# Computed band gap and Young's modulus across a set of crystals that contain strontium

Listed here are 10 crystals that contain strontium together with their band gap and Young's modulus, which were obtained from r2SCAN calculations in the unnamed plane-wave code.

```
crystal,band gap (eV),Young's modulus (GPa)
Sr2SnBiP2 (P4mm),0.00,64.1
BaSrO2 (P-3m1),3.09,98.1
SrSn2PbO6 (Fm-3m),2.24,244.0
SrCu2N2 (P2/m),0.00,126.8
SrCaF4 (P4/mmm),7.60,99.7
SrTiNiAs2 (I-4m2),0.00,78.9
SrCuN (P6_3/mmc),0.00,126.5
Ba2SrF6 (P-3m1),7.30,71.6
SrAl2 (cubic Laves),0.00,97.3
BaNa4SrCd2Sb4 (Pm),0.52,39.4
```

Within this set, the band gap does not follow the Young's modulus in any obvious way.